### Effective hole mass and volume per atom for a set of crystals of space group R-3m

The table below lists effective hole mass and volume per atom for 6 crystals of space group R-3m. All values were calculated with PBE in SIESTA 5.4.2.

| crystal | hole mass (mₑ) | volume per atom (Å³) |
|---|---|---|
| MgZnO2 | 1.101 | 9.9 |
| ScZn2Al3O8 | 1.391 | 10.4 |
| Y4Hf3SnO14 | 1.123 | 13.3 |
| Mg6As3P | 0.461 | 24.0 |
| YTlS2 | 0.354 | 26.6 |
| Na3CuI4 | 1.505 | 31.0 |

At the two ends of the volume per atom range sit Na3CuI4, with 31.0 Å³, and MgZnO2, with 9.9 Å³. The volume per atom does not follow the effective hole mass in any obvious way here. For the 3 crystals that contain oxygen, the volume per atom averages 11.2 Å³. The other crystals average 27.2 Å³.